**Band gap, mean nearest-neighbour distance and energy above the bulk of sheets that contain zirconium**

Calculated band gap, mean nearest-neighbour distance and energy above the bulk for 9 sheets that contain zirconium (PBE+D3(BJ), GPAW 26.7.0).

| crystal | form | band gap (eV) | mean nearest-neighbour distance (Å) | energy above the bulk (J/m²) |
|---|---|---|---|---|
| Zr2TeSe3 | 2 layers | 0.00 | 2.7105 | 0.487 |
| ZrHf3Se3S5 | 2 layers | 0.56 | 2.5751 | 0.430 |
| ZrHf2Ti2S10 | single layer | 0.60 | 2.4638 | 0.437 |
| ZrHf2Se3S3 | single layer | 0.66 | 2.5864 | 0.412 |
| ZrHfSeS5 | single layer | 0.83 | 2.3874 | 0.392 |
| ZrHfTeO3 | single layer | 1.01 | 2.1808 | 0.383 |
| Zr2Hf3S10 | 2 layers | 1.04 | 2.5463 | 0.421 |
| ZrHf2S6 | single layer | 1.15 | 2.5469 | 0.394 |
| ZrHf3S8 | single layer | 1.15 | 2.5466 | 0.396 |

Most crystals with a higher energy above the bulk have a smaller band gap, but the trend is not strict. Compare ZrHf3S8 with ZrHfTeO3: ZrHf3S8 has the higher energy above the bulk (0.396 J/m² against 0.383 J/m²) but the larger band gap (1.15 eV against 1.01 eV).